Using VASP at the r2SCAN level, we obtain the mean nearest-neighbour distance and Fermi velocity for 17 crystals that contain arsenic. The table below summarizes them. The formula of each crystal fixes its mean atomic mass, so this column is not a computed result.

| crystal | mean atomic mass (u) | mean nearest-neighbour distance (Å) | mean Fermi velocity (×10⁵ m/s) |
|---|---|---|---|
| GaBAsN (Pmm2) | 42.37 | 1.8255 | 5.394 |
| AlBAs2 (P-3m1) | 46.91 | 2.4234 | 9.347 |
| InBAsN (R3m) | 53.64 | 1.9714 | 10.093 |
| NiSiAs (half-Heusler) | 53.90 | 2.4439 | 6.260 |
| ScAlAs2 (P4/mmm) | 55.45 | 2.6836 | 6.426 |
| AlInAsN (Pmm2) | 57.68 | 2.1436 | 6.651 |
| Zn2AsBr (R-3m) | 71.40 | 2.6471 | 7.002 |
| Sc2AsTe (R-3m) | 73.11 | 2.7810 | 4.666 |
| Mo2AsP (P-6m2) | 74.45 | 2.4795 | 5.874 |
| AlSbAs2 (P-4m2) | 74.65 | 2.5509 | 5.361 |
| In2AsN (R3m) | 79.64 | 2.3242 | 3.756 |
| NbAs (NiAs type) | 83.91 | 2.6295 | 3.166 |
| MoAs (NiAs type) | 85.44 | 2.5549 | 5.437 |
| MoAs (I4_1md) | 85.44 | 2.5509 | 3.611 |
| DyAs (rock salt) | 118.71 | 2.9136 | 0.520 |
| TmAs (rock salt) | 121.93 | 2.8916 | 1.202 |
| TaAs (wurtzite) | 127.94 | 2.6038 | 3.807 |

A higher mean atomic mass tends to go with a lower Fermi velocity in this table. Zn2AsBr and GaBAsN depart from the trend. With a mean atomic mass of 71.40 u, Zn2AsBr exceeds GaBAsN (42.37 u), yet the Fermi velocity of Zn2AsBr, 7.002 ×10⁵ m/s, is higher than that of GaBAsN, 5.394 ×10⁵ m/s.

For the Fermi velocity, InBAsN marks the upper end of the table at 10.093 ×10⁵ m/s, and DyAs marks the lower end at 0.520 ×10⁵ m/s. For the 3 crystals that contain boron, the Fermi velocity averages 8.278 ×10⁵ m/s. The remaining crystals average 4.553 ×10⁵ m/s. The mean atomic mass hardly separates InBAsN from NiSiAs (53.64 u against 53.90 u), but the Fermi velocity does: 10.093 ×10⁵ m/s for InBAsN, 6.260 ×10⁵ m/s for NiSiAs.